Distance to the site's neighbours and change in volume per atom in point defects in crystals that contain cadmium

The table lists the distance to the site's neighbours and change in volume per atom of 11 point defects in crystals that contain cadmium. All values were calculated with r2SCAN in VASP.

```
crystal     crystal structure                                           defect  mean distance to neighbours (Å)  change in volume (%)
MgZn2CdS4                P3m1                                            25% P                            2.492                 -0.64
CdO                    Cmc2_1  25% In, +1% biaxial strain in the (11-20) plane                            2.157                  0.47
Cd3HgSe2S2               Pmm2                       Sb-doped, cell of 32 atoms                            2.732                  1.89
Zn2CdCuO4                P3m1                                            25% F                            2.299                  3.50
Li2CdGeSe4              I-42m                       In-doped, cell of 40 atoms                            2.646                  0.87
ZnCd3Se2S2               P3m1                        I-doped, cell of 32 atoms                            2.980                  2.94
CdSnP2                  I-42d                       Sb-doped, cell of 32 atoms                            2.597                  0.88
CdSiP2                  I-42d                       Mg-doped, cell of 32 atoms                            2.534                 -0.27
Cd2HgS3                 I-4m2                        P-doped, cell of 30 atoms                            2.501                 -0.04
Zn3CdO4                    Pm                       Cu-doped, cell of 32 atoms                            1.999                 -0.17
CdTe                 wurtzite                                         12.5% Ge                            2.653                 -2.64
```

The distance to the site's neighbours does not predict the change in volume per atom here. No clear tendency is visible. In-doped Li2CdGeSe4 and CdTe with 12.5% Ge have nearly the same distance to the site's neighbours: 2.646 Å and 2.653 Å. Their change in volume per atom differs clearly: 0.87 % and -2.64 %.

The change in volume per atom ranges from -2.64 % for CdTe with 12.5% Ge to 3.50 % for Zn2CdCuO4 with 25% F. Of the crystals listed, 3 contain selenium. Mean change in volume per atom: 1.90 %. Mean for the remainder: 0.14 %.